Calculated with MACE-MPA-0+D3(BJ) in MACE: lattice parameter c and volume per atom of 7 crystals of space group C2/m that contain iodine.

| crystal | c (Å) | volume per atom (Å³) |
|---|---|---|
| YI3 | 7.411 | 42.1 |
| InAuI4 | 7.408 | 34.5 |
| BiI | 10.474 | 39.7 |
| Bi2IBr | 10.560 | 38.1 |
| CaMg2I6 | 10.137 | 35.8 |
| RbK5I6 | 8.633 | 43.8 |
| LiBiI4 | 7.432 | 36.6 |

Here the volume per atom varies without a clear connection to the lattice parameter c.